We calculated the minimum direct gap, surface energy and mean nearest-neighbour distance for 8 films with (010) faces that contain nitrogen with LDA in VASP 6.6.1, and the results are listed below.

| crystal | crystal structure | film | minimum direct gap (eV) | surface energy (J/m²) | mean nearest-neighbour distance (Å) |
|---|---|---|---|---|---|
| SiGeSnN4(010) | P2_1/m | 7.8 Å | 0.20 | 2.1 | 1.77 |
| ScInN2(010) | C2/m | 6.4 Å | 0.29 | 2.3 | 2.11 |
| TaSeN(010) | P2_1/c | 5.7 Å | 0.41 | 1.1 | 2.13 |
| LuScAlN3(010) | Imm2 | 6.8 Å | 0.48 | 1.3 | 2.13 |
| Li2TaNbN4(010) | C2/m | 7.6 Å | 0.49 | 2.4 | 2.01 |
| GaB2AsN2(010) | Cm | 7.5 Å | 1.31 | 0.6 | 1.67 |
| Si2GeN4(010) | P2_1/m | 5.9 Å | 1.65 | 2.8 | 1.68 |
| Si2N2O(010) | Cmc2_1 | 8.2 Å | 3.07 | 2.4 | 1.64 |

As a general tendency, the minimum direct gap is smaller where the mean nearest-neighbour distance is larger. Here is one case that does not fit: the mean nearest-neighbour distance is 2.13 Å for LuScAlN3(010) and 1.77 Å for SiGeSnN4(010), while the minimum direct gap is 0.48 eV for LuScAlN3(010) and 0.20 eV for SiGeSnN4(010), so LuScAlN3(010) has the larger minimum direct gap of the two.